# Table of surface energy and mean nearest-neighbour distance for films with (100) faces that contain antimony

Using MACE 0.3.16 at the MACE-MPA-0 level, the surface energy and mean nearest-neighbour distance were obtained for 8 films with (100) faces that contain antimony. They are listed below.

```
crystal         crystal structure    film  surface energy (J/m²)  mean nearest-neighbour distance (Å)
KCdSb(100)                 P4/nmm  14.4 Å                  0.373                                3.156
In5Sb2As3(100)               Imm2   9.0 Å                  0.405                                2.695
AlIn2Sb3(100)               I-4m2   6.9 Å                  0.425                                2.752
SrCu2Sb2(100)              P4/nmm   6.8 Å                  0.551                                2.766
LaAgSb2(100)               P4/nmm   4.4 Å                  0.695                                2.914
Cu3Sb(100)                   Pmmn   6.4 Å                  0.702                                2.592
LaCuSbO(100)               P4/nmm   8.2 Å                  0.703                                2.416
BSbO4(100)                    I-4   9.6 Å                  1.053                                1.526
```

Of all the entries, KCdSb(100) has the largest mean nearest-neighbour distance, at 3.156 Å. The smallest is that of BSbO4(100), at 1.526 Å. The mean nearest-neighbour distance tends to fall as the surface energy rises. The tendency does not hold for LaAgSb2(100) and In5Sb2As3(100). Although LaAgSb2(100) has the higher surface energy of the two (0.695 J/m², 0.405 J/m²), its mean nearest-neighbour distance of 2.914 Å is larger than the 2.695 Å of In5Sb2As3(100).